Computed change in volume per atom, distance to the site's neighbours and maximum gap near the Fermi level for point defects in crystals that contain tin

This memo reports the change in volume per atom, distance to the site's neighbours and maximum gap near the Fermi level of 16 point defects in crystals that contain tin. All values were calculated with PBE+D3(BJ) using VASP.

| crystal | crystal structure | defect | change in volume (%) | mean distance to neighbours (Å) | max. gap near the Fermi level (eV) |
|---|---|---|---|---|---|
| Sn2Se3S | P3m1 | N-doped, cell of 24 atoms | -4.2 | 2.2159 | 0.3 |
| SnPbO2 | P4/nmm | 6.25% N, +1.6% biaxial strain in the (001) plane | -0.4 | 2.2956 | 0.6 |
| BaSnF4 | P4/nmm | Bi-doped, cell of 24 atoms | -2.5 | 2.3336 | 2.5 |
| ZrSn2S6 | P-3m1 | Ti-doped, cell of 36 atoms | -1.3 | 2.4627 | 0.6 |
| Sn3Se2S4 | P-3m1 | Al-doped, cell of 36 atoms | -3.4 | 2.4785 | 0.7 |
| PtSnS4 | P2/m | Ga-doped, cell of 24 atoms | -1.1 | 2.4839 | 0.7 |
| ZrSnS4 | P-3m1 | 25% Nb | -2.0 | 2.5220 | 0.2 |
| PtSn2S6 | P-3m1 | Cl-doped, cell of 36 atoms | 0.5 | 2.5303 | 0.7 |
| ZrSnSeS3 | P3m1 | P-doped, cell of 24 atoms | -0.1 | 2.5785 | 0.4 |
| HfSnS4 | P3m1 | 6.25% P | -0.3 | 2.6185 | 0.7 |
| SnSeS | P3m1 | Cl-doped, cell of 27 atoms | 0.8 | 2.8048 | 0.7 |
| SnS2 | P6_3mc | 25% Cl | 6.0 | 2.8281 | 0.8 |
| ZrSnSe2S2 | P3m1 | Br-doped, cell of 24 atoms | 2.2 | 2.8794 | 0.4 |
| SrSnNCl | R3m | 25% Tl | -1.8 | 2.8921 | 0.3 |
| ZnSnSe2 | R3m | Bi-doped, cell of 28 atoms | 0.5 | 2.9461 | 0.3 |
| Sn2SeS3 | P3m1 | 5.56% I | 2.8 | 3.0382 | 0.4 |

In general, crystals with a larger distance to the site's neighbours also have a larger change in volume per atom, although the relation is not strict. This does not hold for SrSnNCl with 25% Tl and Cl-doped PtSn2S6. The distance to the site's neighbours is 2.8921 Å for SrSnNCl with 25% Tl and 2.5303 Å for Cl-doped PtSn2S6, whereas the change in volume per atom is -1.8 % for SrSnNCl with 25% Tl and 0.5 % for Cl-doped PtSn2S6, so that the change in volume per atom of SrSnNCl with 25% Tl is smaller. For Cl-doped SnSeS and SnS2 with 25% Cl, the distance to the site's neighbours differs only slightly (2.8048 Å against 2.8281 Å), whereas the change in volume per atom differs markedly (0.8 % against 6.0 %).